Calculated maximum atomic spin moments of crystals of space group P4/mmm

For 8 crystals of space group P4/mmm, maximum atomic spin moments were calculated with PBE in FLEUR and are tabulated below. These calculations use structures relaxed with PBEsol. Mean atomic masses come directly from the formulas, not from the calculations.

| crystal | mean atomic mass (u) | max. spin moment of an atom (μB) |
|---|---|---|
| Al2Ni9Ge | 54.57 | 0.3 |
| Mn2GaAu | 94.14 | 3.4 |
| MnZnTe2 | 93.88 | 4.0 |
| TiNi2W | 87.27 | 0.0 |
| Ba2CoHgO4 | 74.77 | 1.6 |
| MnFeNi6 | 57.87 | 3.2 |
| Mn2ZnAu | 93.06 | 3.5 |
| MnPd6Pt | 111.07 | 3.7 |

Broadly, a crystal with a larger maximum atomic spin moment also has a higher mean atomic mass. This does not hold for MnFeNi6 and TiNi2W. Although MnFeNi6 has the larger maximum atomic spin moment (3.2 μB against 0.0 μB), its mean atomic mass of 57.87 u is lower than the 87.27 u of TiNi2W. Crystals that contain manganese (5 in all) average 3.6 μB in maximum atomic spin moment, against 0.6 μB for the remaining ones.